Crystals of space group P-62m and their densities of states near the Fermi level

The table holds calculated densities of states near the Fermi level. It covers 10 crystals of space group P-62m. The calculations used rSCAN in VASP 6.6.1. A relaxation with PBEsol preceded these calculations. The mean atomic mass is taken directly from the formula.

```
crystal	mean atomic mass (u)	DOS within 0.2 eV of the Fermi level (states/eV per atom)
TaN	97	0.08
Ni6Si2C	47	0.27
Ni6Si2B	47	0.42
Hf3Co3SiGe2	98	0.51
Hf6NiSb2	153	0.52
GaNi6Si2	53	0.53
MnNiP	48	0.61
Ti3Co3SiGe2	55	0.64
Nb3Co3SiGe2	70	0.66
TiCoSi	45	0.67
```

TiCoSi has the highest density of states near the Fermi level in the table, 0.67 states/eV per atom. TaN has the lowest density of states near the Fermi level, 0.08 states/eV per atom. No consistent relation between the density of states near the Fermi level and the mean atomic mass appears in this set.